My calculations with PBEsol in VASP gave the elastic constant C13, longitudinal speed of sound and elastic constant C12 of the 6 crystals of space group R-3 that contain oxygen shown in the table.

| crystal | C13 (GPa) | longitudinal speed of sound (km/s) | C12 (GPa) |
|---|---|---|---|
| Al6MoO12 | 164 | 9.43 | 135.40 |
| YScO3 | 105 | 7.41 | 146.36 |
| CdGeO3 | 100 | 5.95 | 145.41 |
| CaSnB2O6 | 80 | 7.01 | 93.14 |
| MgSnB2O6 | 80 | 7.59 | 104.15 |
| SrSnB2O6 | 79 | 6.33 | 85.89 |

- At the top of the range for elastic constant C12 is YScO3 with 146.36 GPa, and at the bottom is SrSnB2O6 with 85.89 GPa.
- Crystals with a higher elastic constant C13 mostly have a higher elastic constant C12 as well, though this is a tendency and not a strict rule.
- For Al6MoO12 and YScO3, the relation is reversed. The elastic constant C13 of Al6MoO12 is higher (164 GPa against 105 GPa), but its elastic constant C12 is lower (135.40 GPa against 146.36 GPa).
- For MgSnB2O6 104.15 GPa, CaSnB2O6 93.14 GPa, SrSnB2O6 85.89 GPa, where only one element changes down a group, I found that the elastic constant C12 goes down with each step.
- For the 3 crystals that contain boron, I got a mean elastic constant C12 of 94.39 GPa, compared with 142.39 GPa for all other crystals in the table.

Whether all of these crystals can be made is not something calculations of this kind can show, and some are known only on paper.